**Maximum zone-centre phonon frequency without LO shift, minimum optical phonon frequency, mean nearest-neighbour distance and band gap of crystals that contain cadmium**

This page collects the calculated maximum zone-centre phonon frequency without LO shift, minimum optical phonon frequency, mean nearest-neighbour distance and band gap of 13 crystals that contain cadmium, obtained with PBEsol in the unnamed plane-wave code.

```
crystal	structure	max. phonon at Γ, no LO shift (cm⁻¹)	min. optical phonon at Γ (cm⁻¹)	mean nearest-neighbour distance (Å)	band gap (eV)
MnCdC2O6	R-3	1390.34	113.39	1.4788	1.75
Zn3CdSiSnO8	R3m	747.31	51.41	1.8935	1.07
Mg2CdHg3O6	C2/m	656.26	64.61	2.0217	1.39
BeCd3Se2S2	Cmm2	479.37	47.39	2.3168	1.27
CdZnS2	I-42d	318.36	63.47	2.3739	1.43
CdCu2PbTeS3	Cm	283.77	52.26	2.3803	0.00
SrCd3O4	Pm-3m	437.79	93.91	2.4004	0.00
ZnCd3HgS5	Cm	306.40	28.82	2.4435	0.71
Zn3CdSe4	Pmm2	223.20	45.08	2.4638	0.94
Zn2CdSe3	P3m1	236.76	25.63	2.4701	0.74
TlCd2AgSe4	I-42m	187.98	33.59	2.6189	0.00
Cd4HgSe5	I-4	189.66	34.37	2.6351	0.17
CdS	NiAs type	263.67	59.48	2.7145	0.65
```

In most cases, a crystal with a larger mean nearest-neighbour distance has a lower maximum zone-centre phonon frequency without LO shift. Compare CdS and Zn3CdSe4: the mean nearest-neighbour distance of CdS is larger (2.7145 Å against 2.4638 Å), but its maximum zone-centre phonon frequency without LO shift is higher (263.67 cm⁻¹ against 223.20 cm⁻¹). CdS has the largest mean nearest-neighbour distance in the table, 2.7145 Å, and MnCdC2O6 the smallest mean nearest-neighbour distance, 1.4788 Å.